**Values of formation energy and mean nearest-neighbour distance for crystals that contain silicon**

The following table covers 19 crystals that contain silicon. It shows their calculated formation energy and mean nearest-neighbour distance, obtained with PBE+D3(BJ) in VASP. Unlike the other columns, the mean atomic mass was not computed. It is simply read off from the formula.

| crystal | formation energy (eV/atom) | mean atomic mass (u) | mean nearest-neighbour distance (Å) |
|---|---|---|---|
| SiPbO3 (Cmcm) | -1.8865 | 57 | 1.961 |
| SiC (wurtzite) | -0.3161 | 20 | 1.879 |
| ZnSiO3 (R3m) | -1.6845 | 28 | 1.856 |
| SiGeO4 (C2) | -2.1824 | 27 | 1.691 |
| ZrSiGe2O8 (Pmm2) | -2.1128 | 33 | 1.848 |
| LiAlSi (P4/nmm) | -0.1566 | 21 | 2.551 |
| ZnAg2SiH8 (P3m1) | 0.4153 | 26 | 1.615 |
| Si3N4 (Fd-3m) | -1.1350 | 20 | 1.803 |
| Na2ZnSiSe4 (P-3m1) | -0.3448 | 57 | 2.584 |
| In2W2SiP (Amm2) | 0.0547 | 109 | 2.573 |
| SiPbP2 (P3m1) | 0.0787 | 74 | 2.347 |
| SiSeS (P3m1) | -0.5086 | 46 | 2.371 |
| Ga2CdSiO6 (P-3m1) | -1.6770 | 38 | 1.895 |
| TiSiS2 (Pmm2) | -0.7472 | 35 | 2.445 |
| Ni2Ir3Si3Ge2 (Cmmm) | -0.3429 | 92 | 2.414 |
| SiC (zinc blende) | -0.3198 | 20 | 1.883 |
| SiSn3Te8 (P-3m1) | -0.0916 | 117 | 2.965 |
| Ti2SiO2 (I-4m2) | -1.5462 | 31 | 1.968 |
| HfSiS (P4/nmm) | -1.3164 | 80 | 2.574 |

- For the mean nearest-neighbour distance, the two ends of the range are SiSn3Te8 and ZnAg2SiH8. SiSn3Te8 sits at the top with 2.965 Å, and ZnAg2SiH8 sits at the bottom with 1.615 Å.
- Compare the columns for mean nearest-neighbour distance and mean atomic mass. Where the mean nearest-neighbour distance is larger, the mean atomic mass is mostly higher too.
- Not every pair fits. Compare LiAlSi (mean nearest-neighbour distance 2.551 Å, mean atomic mass 21 u) with Ga2CdSiO6 (mean nearest-neighbour distance 1.895 Å, mean atomic mass 38 u). The mean nearest-neighbour distance is larger for LiAlSi, and yet the mean atomic mass is lower.
- Another exception is SiC (wurtzite) compared with SiGeO4. SiC (wurtzite) has the larger mean nearest-neighbour distance, 1.879 Å against 1.691 Å. Yet its mean atomic mass is lower, 20 u compared with 27 u.
- SiSeS and Ni2Ir3Si3Ge2 have nearly the same mean nearest-neighbour distance, 2.371 Å and 2.414 Å. Their values of mean atomic mass, however, differ clearly: 46 u against 92 u.